Below are 8 crystals of space group I4/mcm with their mean nearest-neighbour distances. The values were calculated with mBEEF, using VASP. Unlike the other columns, the mean atomic mass follows directly from the formula.

| crystal | mean nearest-neighbour distance (Å) | mean atomic mass (u) |
|---|---|---|
| Ta2Pt | 2.6561 | 185.66 |
| Ta2Ni | 2.5288 | 140.20 |
| SrZrO3 | 2.2004 | 45.37 |
| Mn2C | 2.1191 | 40.63 |
| SrTiO3 | 2.1094 | 36.70 |
| SrRuO3 | 2.1046 | 47.34 |
| Mn2B | 2.0961 | 40.23 |
| CaTiO3 | 2.0504 | 27.19 |

The mean nearest-neighbour distance ranges from 2.0504 Å for CaTiO3 to 2.6561 Å for Ta2Pt. Crystals with a higher mean atomic mass mostly have a larger mean nearest-neighbour distance as well, though not without exceptions. An exception is SrRuO3: its mean atomic mass is higher than that of Mn2C (47.34 u against 40.63 u), yet its mean nearest-neighbour distance is smaller (2.1046 Å against 2.1191 Å).